**Results for crystals of space group I-42m: lattice parameter c and mean nearest-neighbour distance**

The table below lists the lattice parameter c and mean nearest-neighbour distance of 16 crystals of space group I-42m, calculated with PBE0 in VASP.

| crystal | c (Å) | mean nearest-neighbour distance (Å) |
|---|---|---|
| In4GeSb2Se | 12.7568 | 2.69 |
| AlCd2AuTe4 | 12.7045 | 2.70 |
| AlCd2CuTe4 | 12.6417 | 2.69 |
| AlCd2AgTe4 | 12.5998 | 2.71 |
| LiAlCd2Te4 | 12.4329 | 2.70 |
| NaAlCd2Te4 | 12.1711 | 2.73 |
| Al4GeSb2Se | 11.9454 | 2.53 |
| Ga4GeSb2Se | 11.9276 | 2.52 |
| Mg2ScCuS4 | 11.3671 | 2.40 |
| Mg2AlAgSe4 | 11.3481 | 2.47 |
| Mg2AlCuS4 | 10.8934 | 2.32 |
| Mg2GaAuS4 | 10.8300 | 2.35 |
| NaMg2AlSe4 | 10.8185 | 2.49 |
| LiMg2GaS4 | 10.7646 | 2.35 |
| Mg2GaAgS4 | 10.7622 | 2.36 |
| KMg2GaS4 | 9.0601 | 2.42 |

In general, the lattice parameter c is larger where the mean nearest-neighbour distance is larger. A counterexample is provided by KMg2GaS4 and Mg2AlCuS4. The former has the larger mean nearest-neighbour distance, 2.42 Å as opposed to 2.32 Å, but the smaller lattice parameter c, 9.0601 Å as opposed to 10.8934 Å. Of all crystals listed, NaAlCd2Te4 shows the largest mean nearest-neighbour distance (2.73 Å). At the other end of the range stands Mg2AlCuS4, with 2.32 Å.